Band gaps for a set of crystals of space group R3m that contain oxygen

For 11 crystals of space group R3m that contain oxygen, we calculated the band gaps with HSE06, using VASP 6.6.1, and collect the results in the following table. Before these calculations, the structures were relaxed with a different method, r2SCAN. The mean atomic mass in the table is not a result of the calculations. It follows directly from the chemical formula.

| crystal | mean atomic mass (u) | band gap (eV) |
|---|---|---|
| ScZnGaO4 | 35 | 4.2 |
| KLiNb2O6 | 33 | 4.0 |
| RbKNb2O6 | 41 | 3.9 |
| Ga2O3 | 37 | 3.7 |
| KNbO3 | 36 | 3.7 |
| Ti3ZnCdO8 | 35 | 3.6 |
| ZnO | 41 | 2.5 |
| In2O3 | 56 | 2.0 |
| Tl3AsO3 | 105 | 1.9 |
| CdO | 64 | 1.1 |
| HgO | 108 | 0.0 |

In most cases, a higher mean atomic mass goes together with a smaller band gap. The trend does not hold for RbKNb2O6 and Ti3ZnCdO8. Although RbKNb2O6 has the higher mean atomic mass of the two (41 u against 35 u), its band gap is larger than that of Ti3ZnCdO8 (3.9 eV against 3.6 eV).